Table: density of states near the Fermi level and substitution energy of lead-doped crystals

Here are density of states near the Fermi level and substitution energy for 10 lead-doped crystals. None of these are measured. They were calculated with PBEsol in VASP.

```
crystal    crystal structure                      defect  DOS within 0.4 eV of the Fermi level (states/eV per atom)  substitution energy (eV)
InNi                  P6/mmm  Pb-doped, cell of 36 atoms                                                      0.512                     0.408
In3Ni2                 P-3m1  Pb-doped, cell of 30 atoms                                                      0.339                     0.692
Li5AlAgSn                R3m  Pb-doped, cell of 32 atoms                                                      0.311                     0.417
Au6GeSn                 Pmm2  Pb-doped, cell of 32 atoms                                                      0.288                     0.502
GaCuTe2                  R3m  Pb-doped, cell of 28 atoms                                                      0.265                     1.105
LiCdC12               P6/mmm  Pb-doped, cell of 56 atoms                                                      0.214                     1.512
SiSn                    P3m1  Pb-doped, cell of 24 atoms                                                      0.187                     0.529
AlGaBiAs                 R3m  Pb-doped, cell of 28 atoms                                                      0.158                     1.282
AlB2                  P6/mmm  Pb-doped, cell of 54 atoms                                                      0.117                     4.990
Si2GeSn                 P3m1  Pb-doped, cell of 36 atoms                                                      0.103                     0.750
```

Density of states near the Fermi level and substitution energy tend to move in opposite directions. Where the density of states near the Fermi level is higher, the substitution energy is usually lower. Pb-doped LiCdC12 and Pb-doped Si2GeSn are one exception. The density of states near the Fermi level of Pb-doped LiCdC12 is higher (0.214 states/eV per atom against 0.103 states/eV per atom). But its substitution energy is higher (1.512 eV against 0.750 eV). The same happens with Pb-doped In3Ni2 and Pb-doped Au6GeSn. Here Pb-doped In3Ni2 has a higher density of states near the Fermi level of 0.339 states/eV per atom, while Pb-doped Au6GeSn has 0.288 states/eV per atom. Still, the substitution energy of Pb-doped In3Ni2 is higher: 0.692 eV, compared with 0.502 eV for Pb-doped Au6GeSn. The density of states near the Fermi level ranges from 0.103 states/eV per atom for Pb-doped Si2GeSn to 0.512 states/eV per atom for Pb-doped InNi.